# Density of states near the Fermi level and work function for films with (11-20) faces: calculated values

For 10 films with (11-20) faces, the density of states near the Fermi level and work function were calculated with r2SCAN+SOC, using the unnamed plane-wave code, and are collected in the following table. Before these calculations, the structures were relaxed with PBE.

```
crystal            crystal structure                    film  DOS within 0.2 eV of the Fermi level (states/eV per atom)  work function (eV)
InBP2(11-20)                    P3m1                   5.5 Å                                                       0.23               5.051
ZnSiSb2(11-20)                   R3m                   6.4 Å                                                       0.52               5.046
WSi3C4(11-20)                   P3m1                   7.8 Å                                                       0.22               4.828
Si4Ge2SnC3(11-20)                R3m                   5.3 Å                                                       0.20               4.621
TaN(11-20)                   WC type                   7.4 Å                                                       0.49               4.575
AlAg(11-20)                     R-3m                   4.4 Å                                                       0.64               4.550
Ag2F(11-20)                CdI2 type                   7.6 Å                                                       0.11               4.326
In2BSb2P(11-20)                 P3m1                   6.3 Å                                                       0.19               4.234
NbN(11-20)                         –  8 Å, Nb at the surface                                                       0.39               3.929
Zr2Nb3N5(11-20)                    –  8 Å, Zr at the surface                                                       0.62               3.748
```

The highest density of states near the Fermi level in the table is found for AlAg(11-20) (0.64 states/eV per atom), and the lowest for Ag2F(11-20) (0.11 states/eV per atom). In this table, the density of states near the Fermi level does not follow the work function in any clear way.

Although their work functions are nearly the same, 5.051 eV for InBP2(11-20) and 5.046 eV for ZnSiSb2(11-20), the two differ clearly in density of states near the Fermi level: 0.23 states/eV per atom for InBP2(11-20), 0.52 states/eV per atom for ZnSiSb2(11-20). A mean density of states near the Fermi level of 0.50 states/eV per atom is found for the 3 crystals that contain nitrogen, compared with 0.30 states/eV per atom for the rest.